Table of band gap and ionisation energy for films with (11-20) faces

This table holds calculated values, not measured ones: the band gap and ionisation energy of 10 films with (11-20) faces, obtained with PBE in CP2K 2026.2. The crystal structures used here had already been relaxed with PBEsol.

```
crystal           crystal structure             film  band gap (eV)  ionisation energy (eV)
AlGaO3(11-20)                   R3c            7.3 Å          2.263                   7.040
GaAlN2(11-20)                   R3m            6.3 Å          2.081                   5.783
Al3As2P(11-20)                 P3m1            4.0 Å          2.051                   5.923
AlGaInP3(11-20)                P3m1            4.0 Å          2.012                   5.714
YAlN2(11-20)                   P3m1            3.5 Å          1.871                   3.646
Si3Sn(11-20)                   P3m1  8.0 Å, H-capped          1.707                   4.815
CdPbSeS(11-20)                  R3m           10.4 Å          1.546                   5.168
AlGaIn2N4(11-20)                R3m            8.3 Å          0.645                   5.136
Al2Ga3Sb5(11-20)                R3m            8.7 Å          0.633                   4.671
MnHgSeS(11-20)                 P3m1            8.3 Å          0.379                   4.983
```

Of all the crystals here, AlGaO3(11-20) has the highest ionisation energy (7.040 eV), while YAlN2(11-20) has the lowest (3.646 eV). A higher ionisation energy usually goes with a larger band gap here. AlGaIn2N4(11-20) and YAlN2(11-20) go against this: with 5.136 eV against 3.646 eV, AlGaIn2N4(11-20) has the higher ionisation energy, while its band gap (0.645 eV) is smaller than that of YAlN2(11-20) (1.871 eV). In ionisation energy, CdPbSeS(11-20) and AlGaIn2N4(11-20) are nearly twins (5.168 eV and 5.136 eV). In band gap they are not, with 1.546 eV for CdPbSeS(11-20) and 0.645 eV for AlGaIn2N4(11-20).